## Calculated density and mean nearest-neighbour distance of crystals of space group C2

The density and mean nearest-neighbour distance of 9 crystals of space group C2 were calculated with UPET at the PET-MAD-S 1.6 level and are collected in the table. The mean atomic mass follows from the formula alone and needs no calculation.

```
crystal      density (g/cm³)  mean atomic mass (u)  mean nearest-neighbour distance (Å)
SiO2                   1.952                 20.03                                1.613
GeCO4                  3.009                 24.77                                1.454
AlCuAs2P2              4.351                 50.39                                2.340
Al3Ga2Sb5              4.698                 82.92                                2.668
CsRbRe2N4F4            5.431                 60.23                                1.984
Cd2Ge2Sb3P             5.493                 95.79                                2.528
ScGaN2                 5.689                 35.67                                2.115
TiWSi2Ge2              8.314                 72.19                                2.566
Ta3NbGe2Se2           11.139                117.37                                2.614
```

The mean nearest-neighbour distance generally follows the mean atomic mass: where one is higher, the other is usually larger. Compare GeCO4 and SiO2: 24.77 u against 20.03 u for the mean atomic mass, but 1.454 Å against 1.613 Å for the mean nearest-neighbour distance, so the mean nearest-neighbour distance of GeCO4 is smaller despite its higher mean atomic mass. Of these crystals, Al3Ga2Sb5 has the largest mean nearest-neighbour distance, at 2.668 Å, whilst GeCO4 has the smallest mean nearest-neighbour distance, at 1.454 Å.